Elastic constant C12 and shear modulus calculated for crystals of space group R3m

For 8 crystals of space group R3m, the elastic constant C12 and shear modulus were computed at the r2SCAN+rVV10 level with VASP. The results are collected in the table.

| crystal | C12 (GPa) | shear modulus (GPa) |
|---|---|---|
| BN | 203.4 | 103.2 |
| BP | 109.1 | 47.1 |
| InBSbP | 41.9 | 48.9 |
| MoTeSe | 38.7 | 29.7 |
| HfSeS | 52.8 | 21.9 |
| MoAsBr | 41.0 | 32.3 |
| ReSeS | 2.1 | 13.0 |
| MoTeS | 43.5 | 33.2 |

Crystals with a higher shear modulus tend to have a higher elastic constant C12 as well. Against this trend, the elastic constant C12 of InBSbP (41.9 GPa) is lower than that of HfSeS (52.8 GPa), even though the shear modulus of InBSbP (48.9 GPa) is higher than that of HfSeS (21.9 GPa). For the 3 crystals that contain boron, the elastic constant C12 averages 118.1 GPa, whereas the remaining crystals average 35.6 GPa.